Crystals that contain sulfur and their calculated net spin moment per atom and density of states near the Fermi level

This brief covers 7 crystals that contain sulfur. Their net spin moment per atom and density of states near the Fermi level, as listed in the table, were calculated with MS2 in VASP. The structures used here are those obtained from an earlier relaxation with PBEsol.

| crystal | structure | net moment per atom (μB) | DOS within 0.2 eV of the Fermi level (states/eV per atom) |
|---|---|---|---|
| La2VFeS6 | Fm-3m | 0.1 | 0.72 |
| MnBiSeS | P3m1 | 0.8 | 0.67 |
| MnMoSeS | P3m1 | 0.4 | 0.65 |
| MnWSeS | P3m1 | 1.0 | 0.57 |
| MnCrSeS | P3m1 | 1.7 | 0.28 |
| VSnS4 | Cmmm | 0.2 | 0.26 |
| NiGe3S4 | Pmmm | 0.2 | 0.25 |

- Of all entries, the net spin moment per atom is largest for MnCrSeS, at 1.7 μB, and smallest for La2VFeS6, at 0.1 μB.
- Within this set, the density of states near the Fermi level shows no consistent dependence on the net spin moment per atom.
- The group series MnCrSeS 1.7 μB, MnMoSeS 0.4 μB, MnWSeS 1.0 μB gives no uniform trend in net spin moment per atom.
- Of the crystals listed, 4 contain selenium. Their mean net spin moment per atom is 1.0 μB, while that of the others is 0.2 μB.